We calculated the minimum direct gaps of 8 crystals that contain tantalum with optB86b-vdW, using VASP 6.6.1, and collected the results in this table. These calculations start from structures that were relaxed with r2SCAN beforehand. Unlike the other columns, the mean atomic mass is simply worked out from each formula.

```
crystal             mean atomic mass (u)  minimum direct gap (eV)
TaNb2PO10 (Pm)                     39.84                    1.560
TaNb2VO10 (Pm)                     41.26                    1.733
TaNb2AsO10 (Pm)                    42.98                    0.871
MgTaNbO6 (P-42_1m)                 43.79                    2.440
Na2TaO3 (C2/m)                     45.82                    0.922
TaNb2SbO10 (Pm)                    46.32                    2.084
TaInO4 (P2/c)                      59.96                    3.873
Ta2O5 (C2/c)                       63.13                    3.355
```

TaInO4 comes out on top for minimum direct gap with 3.873 eV, while TaNb2AsO10 sits at the bottom with 0.871 eV. On the whole, a higher mean atomic mass goes along with a larger minimum direct gap in this table. TaNb2AsO10 and TaNb2PO10 go against the trend. With 42.98 u against 39.84 u, TaNb2AsO10 has the higher mean atomic mass, yet its minimum direct gap of 0.871 eV is smaller than the 1.560 eV of TaNb2PO10. Na2TaO3 breaks the pattern too when set against TaNb2VO10. Its mean atomic mass is higher (45.82 u compared with 41.26 u), but the minimum direct gap of Na2TaO3 (0.922 eV) is smaller than that of TaNb2VO10 (1.733 eV). Here the minimum direct gap doesn't follow a steady trend as one element moves down its group: TaNb2PO10 1.560 eV, TaNb2AsO10 0.871 eV, TaNb2SbO10 2.084 eV.